**Calculated values of density, formation energy, density of states near the Fermi level and mean nearest-neighbour distance across crystals of space group P-62m**

For 12 crystals of space group P-62m, the table reports the density, formation energy, density of states near the Fermi level and mean nearest-neighbour distance. All entries come from PBEsol calculations that we run in the unnamed code.

| crystal | density (g/cm³) | formation energy (eV/atom) | DOS within 0.2 eV of the Fermi level (states/eV per atom) | mean nearest-neighbour distance (Å) |
|---|---|---|---|---|
| Ta2WN3 | 14.710 | -1.02 | 0.489 | 2.0469 |
| HfReSi | 14.066 | -0.82 | 0.261 | 2.5628 |
| Ta2MoN3 | 12.555 | -1.06 | 0.599 | 2.0513 |
| TiIrSi | 10.418 | -1.01 | 0.676 | 2.4834 |
| CrFeGe | 8.096 | 0.01 | 0.879 | 2.3813 |
| TiNiGe | 7.355 | -0.72 | 0.661 | 2.4484 |
| Ti5Ta | 6.866 | 0.06 | 1.496 | 2.8672 |
| V3As2Se3 | 6.578 | -0.29 | 0.782 | 2.4805 |
| Ti5Nb | 5.431 | 0.06 | 1.500 | 2.8724 |
| TiO | 5.269 | -2.72 | 0.152 | 1.9984 |
| Ti5V | 4.987 | 0.07 | 1.506 | 2.7738 |
| Ti6Si2Ge | 4.949 | -0.71 | 0.611 | 2.5765 |

The mean nearest-neighbour distance ranges from 1.9984 Å for TiO to 2.8724 Å for Ti5Nb. The mean nearest-neighbour distance and the formation energy follow a common trend: where the mean nearest-neighbour distance is larger, the formation energy is usually higher too. HfReSi and CrFeGe illustrate a departure: the mean nearest-neighbour distance is 2.5628 Å for HfReSi and 2.3813 Å for CrFeGe, but the formation energy of HfReSi (-0.82 eV/atom) is lower than that of CrFeGe (0.01 eV/atom). Along the series Ti5V 2.7738 Å, Ti5Nb 2.8724 Å, Ti5Ta 2.8672 Å, only one element changes, moving down a group, but the mean nearest-neighbour distance neither rises nor falls throughout.